Calculated maximum shift of a host atom and defect formation energy for oxygen interstitials

Here we have 8 oxygen interstitials, and the table gives their maximum shift of a host atom and defect formation energy as we calculate them with MACE-MPA-0+D3(BJ) in MACE.

\begin{tabular}{lrrrr}
\hline
crystal & crystal structure & defect & max. shift of a host atom (Å) & defect formation energy (eV) \\
\hline
HfO2 & P2\_1/c & O interstitial, cell of 25 atoms & 0.600 & 1.6 \\
SrSb2O6 & P-31m & O interstitial, cell of 28 atoms & 0.856 & 1.5 \\
ZnGeN2 & R3m & O interstitial, −0.8\% biaxial strain in the (0001) plane, cell of 29 atoms & 0.608 & 1.0 \\
LaYCl6 & P-6 & O interstitial, cell of 25 atoms & 0.866 & 0.3 \\
Sb2TeSe & P3m1 & O interstitial, cell of 37 atoms & 0.486 & -0.8 \\
La2SO2 & P-3m1 & O interstitial, cell of 31 atoms & 0.444 & -1.0 \\
BaS2 & C2/c & O interstitial, cell of 25 atoms & 0.330 & -1.5 \\
HfSe2 & CdI2 type & O interstitial, cell of 28 atoms & 0.958 & -1.7 \\
\hline
\end{tabular}

Of all these crystals, the O interstitial in HfSe2 shows the lowest defect formation energy at -1.7 eV, while the O interstitial in HfO2 reaches 1.6 eV, the highest defect formation energy here. We find no clear link between maximum shift of a host atom and defect formation energy across this table. The 3 crystals that contain oxygen have a mean defect formation energy of 0.7 eV, and the others have one of -0.5 eV.

The defects are neutral, and their energies are for atoms exchanged with the pure elements.